We report here the density, lattice parameter a and formation energy of 10 crystals of space group C222 that contain copper, as calculated at the PET-OMAD-S level in UPET.

```
crystal       density (g/cm³)   a (Å)  formation energy (eV/atom)
Mg3CuAg4                 7.10  5.5849                     -0.1409
Mg3Cu5                   5.86  5.2914                     -0.0091
Ga4Cu2AsPSe4             5.35  5.5551                     -0.4202
Sc4Cu2AsPSe4             4.13  5.8642                     -0.9310
In4Cu2AsPSe4             5.59  5.8931                     -0.3340
Mg3Cu3Ag2                6.52  5.4721                     -0.0554
Mg3Cu2Ag3                6.82  5.4845                     -0.0952
Al8Cu3Pt                 5.60  4.9311                     -0.3108
Al8Cu3Ir                 5.61  4.9551                     -0.2953
Al4Cu2AsPSe4             4.25  5.5466                     -0.5634
```

The density and the formation energy broadly increase together across the table. Mg3CuAg4 and Mg3Cu5 depart from this pattern: with 7.10 g/cm³ against 5.86 g/cm³, Mg3CuAg4 has the higher density, yet its formation energy of -0.1409 eV/atom is lower than the -0.0091 eV/atom found for Mg3Cu5. The highest density in the table is that of Mg3CuAg4 (7.10 g/cm³), and the lowest is that of Sc4Cu2AsPSe4 (4.13 g/cm³). The series Al4Cu2AsPSe4 4.25 g/cm³, Ga4Cu2AsPSe4 5.35 g/cm³, In4Cu2AsPSe4 5.59 g/cm³ differs only in one element, taken successively down a group, and the density rises monotonically along it. Averaged over the 3 crystals that contain silver, the density is 6.81 g/cm³. For the other crystals the mean is 5.20 g/cm³.